Calculations with PET-OMat-S in UPET provided the elastic constant C44, elastic constant C12, lattice parameter a and elastic constant C11 of the 6 crystals with the Heusler structure collected in the following table.

```
crystal  C44 (GPa)  C12 (GPa)  a (Å)  C11 (GPa)
Li2LaPb      21.45      16.34   7.13         77
Ti2NbPt      53.06     113.53   6.36        273
Cu2PdSn      62.79     123.98   6.23        112
FeCo2Sn      78.48     141.61   5.99        181
NiAg2Ru      85.55     144.42   6.26        122
TaNbMo2      40.58     154.27   6.47        343
```

Crystals with a higher elastic constant C44 generally have a smaller lattice parameter a, although the relation is not strict. A counterexample is provided by NiAg2Ru and Cu2PdSn. With an elastic constant C44 of 85.55 GPa, NiAg2Ru exceeds the 62.79 GPa of Cu2PdSn in this respect, yet its lattice parameter a is larger: 6.26 Å, as opposed to 6.23 Å for Cu2PdSn.